Computed values of density, formation energy and mean nearest-neighbour distance for crystals that contain tin

For 8 crystals that contain tin, the density, formation energy and mean nearest-neighbour distance were calculated with r2SCAN using VASP. The results are collected in the following table. The mean atomic mass is derived from the formula alone and does not come from the calculations.

```
crystal,density (g/cm³),formation energy (eV/atom),mean nearest-neighbour distance (Å),mean atomic mass (u)
TiSn2O6 (C2),5.5,-2.2486,1.92,42
Zn2GeSnN4 (Pc),6.3,-0.2420,1.93,47
Cd2Sn2As3P (C2),5.4,-0.1929,2.58,90
SnC3O8 (C2),4.2,-1.1015,1.42,24
Ba4SnPbO8 (Cmmm),6.9,-2.4552,2.24,72
ZnSn4Se5 (I4/mmm),5.8,-0.4093,2.66,94
CdSnAsP (Cc),5.2,-0.1839,2.56,84
MgCdSn8Se10 (P3m1),4.8,-0.3993,2.84,94
```

The largest mean nearest-neighbour distance in the table belongs to MgCdSn8Se10, at 2.84 Å. The smallest belongs to SnC3O8, at 1.42 Å. Crystals with a higher mean atomic mass tend to have a larger mean nearest-neighbour distance as well.